Mean nearest-neighbour distance and surface energy of films that contain nitrogen

Logged here are 8 films that contain nitrogen with their mean nearest-neighbour distance and surface energy, computed at the PBE level using VASP.

| crystal | crystal structure | film | mean nearest-neighbour distance (Å) | surface energy (J/m²) |
|---|---|---|---|---|
| In2AsN(11-20) | P3m1 | 5.9 Å | 2.2690 | 0.36 |
| ZrN(001) | rock salt | 9.2 Å | 2.2203 | 1.41 |
| TaN(11-20) | WC type | 10.3 Å | 2.1745 | 3.08 |
| Ta2Nb3N5(100) | C2 | 15.5 Å | 2.1737 | 3.01 |
| Hf3TiCN3(110) | P4mm | 9.0 Å | 2.1442 | 1.44 |
| Ti2Mo2CN(100) | Imm2 | 4.2 Å | 2.0421 | 1.97 |
| Al5As2N3(100) | I-4m2 | 3.5 Å | 1.9959 | 0.62 |
| CrN(11-20) | WC type | 6.7 Å | 1.9542 | 2.56 |

As far as this table goes, knowing the mean nearest-neighbour distance of a crystal tells one little about its surface energy. Surface energy runs from 0.36 J/m² for In2AsN(11-20) up to 3.08 J/m² for TaN(11-20).